# Results for band gaps of crystals that contain lithium

The table lists the band gaps of 9 crystals that contain lithium, as calculated with HSE06@PBE in GPAW 26.7.0. All calculations were performed on structures previously relaxed with PBE. The mean atomic mass in the table is not a result of the calculations but follows from the formula.

```
crystal       structure  band gap (eV)  mean atomic mass (u)
Li2ZrO3            C2/c          5.836                    26
Li2TaAsO6            R3          4.385                    37
LiHS             Pmc2_1          4.593                    13
Li3AgBrCl3         I4mm          3.796                    39
Li2Pt4BiAsO8       P4mm          1.620                    75
Li5NbO5            C2/m          5.037                    19
LiYHf2O6         P4/mmm          4.474                    55
KLiTe2H2             Pm          3.111                    51
LiPS3              C2/m          2.835                    27
```

Crystals with a larger band gap tend to have a lower mean atomic mass. This tendency is not followed by LiYHf2O6 and LiPS3. Although LiYHf2O6 has the larger band gap (4.474 eV, compared with 2.835 eV for LiPS3), its mean atomic mass of 55 u is higher than the 27 u of LiPS3. Of all entries, Li2ZrO3 has the largest band gap, at 5.836 eV, while Li2Pt4BiAsO8 has the smallest, at 1.620 eV.